**Point defects in crystals that contain fluorine and their maximum atomic spin moment and gap between filled and empty levels**

Calculations with r2SCAN in GPAW 26.7.0 gave the maximum atomic spin moment and gap between filled and empty levels of 16 point defects in crystals that contain fluorine. The table shows the results.

```
crystal,crystal structure,defect,max. spin moment of an atom (μB),gap between filled and empty levels (eV)
CaMgF4,P4/mmm,"Na-doped, cell of 24 atoms",0.07,0.000
NaBiF4,R-3m,"Zn-doped, cell of 24 atoms",0.07,0.000
AlF3,R-3c,"F vacancy, cell of 31 atoms",0.10,1.905
CsCdF3,cubic perovskite,"Cd vacancy, cell of 39 atoms",0.11,0.000
InBF4,Pnma,"F vacancy (site 2 of 3), cell of 23 atoms",0.12,1.344
GaF3,R-3c,"Cd-doped, cell of 32 atoms",0.19,0.000
KGaF4,I-4m2,"Zn-doped, cell of 30 atoms",0.25,0.891
H4NF,P6_3mc,"C-doped, cell of 36 atoms",0.27,3.013
InF3,R-3c,"Pb-doped, cell of 32 atoms",0.32,0.481
SrBrF,P4/nmm,"Te-doped, cell of 24 atoms",0.33,0.000
CsMgF3,cubic perovskite,12.5% In,0.36,0.716
NaAuF4,I4/mcm,"F interstitial, cell of 25 atoms",0.38,0.158
SrF2,fluorite,"S-doped, cell of 24 atoms",0.45,0.000
BeF2,P3_121,"S-doped, cell of 27 atoms",0.49,1.619
CrF3,R-3c,"Ti-doped, cell of 32 atoms",2.85,0.000
Rb2NaFeF6,Fm-3m,"Ba-doped, cell of 40 atoms",4.10,0.000
```

Knowing the maximum atomic spin moment of a crystal here says little about its gap between filled and empty levels. The mean maximum atomic spin moment is 1.52 μB for the 3 crystals that contain sodium. It is 0.45 μB for the remaining ones.